The table below lists the maximum atomic spin moment and gap between filled and empty levels of 9 point defects in crystals that contain aluminium, calculated with rSCAN in VASP 6.6.1. These calculations start from structures that had already been relaxed with PBE.

| crystal | crystal structure | defect | max. spin moment of an atom (μB) | gap between filled and empty levels (eV) |
|---|---|---|---|---|
| Sc2Al3In3N8 | Cmm2 | Al vacancy (site 2 of 2), cell of 31 atoms | 0.53 | 0.2 |
| Al3GaAs3P | R3m | Al-on-As antisite (next to 3 Al and 1 Ga), cell of 32 atoms | 0.00 | 0.0 |
| AlB2N3 | Cm | N vacancy (next to 2 B), cell of 29 atoms | 0.18 | 1.1 |
| NbAlPb2O6 | Pmm2 | 16.7% N | 0.54 | 0.0 |
| AlGaO3 | Cm | 16.7% N | 0.60 | 0.9 |
| Al2O3 | R-3c | Al vacancy, cell of 39 atoms | 0.43 | 0.0 |
| Al2SnPbO6 | R3 | 8.33% P | 0.32 | 0.6 |
| Al2Ga2SnO8 | C2/m | 6.25% P | 0.38 | 1.3 |
| CaLaAlO4 | I4mm | Ca vacancy, cell of 34 atoms | 0.17 | 0.0 |

No clear trend links the gap between filled and empty levels to the maximum atomic spin moment across this set.